The formation energy and mean nearest-neighbour distance of 9 crystals of space group I4/mmm that contain nitrogen were calculated with SevenNet-l3i5. The program was SevenNet. The results are in the table. The mean atomic mass is not a calculated result. It follows from the formula.

| crystal | formation energy (eV/atom) | mean nearest-neighbour distance (Å) | mean atomic mass (u) |
|---|---|---|---|
| Ti3C2N | -1.22 | 2.1469 | 30.27 |
| ZnCd2N2 | 0.44 | 2.0905 | 63.64 |
| Sc2AlN3 | -1.60 | 2.0934 | 26.49 |
| HfCr2CN2 | -0.52 | 2.0784 | 53.75 |
| YSc2N3 | -1.81 | 2.2376 | 36.81 |
| Ti2N2O | -1.96 | 1.9028 | 27.95 |
| MgCd2N2 | 0.35 | 2.1166 | 55.43 |
| Y2ScInN4 | -1.23 | 2.3464 | 49.20 |
| Fe5CuPd2N2 | -0.14 | 2.0887 | 58.36 |

ZnCd2N2 has the highest formation energy in the table, 0.44 eV/atom. The lowest formation energy belongs to Ti2N2O, with -1.96 eV/atom. As a rule, the formation energy is higher in the crystals whose mean atomic mass is higher. The rule is not strict. Compare YSc2N3 and Ti3C2N. The mean atomic mass is higher for YSc2N3, 36.81 u against 30.27 u. Still, the formation energy of YSc2N3 is lower, -1.81 eV/atom against -1.22 eV/atom.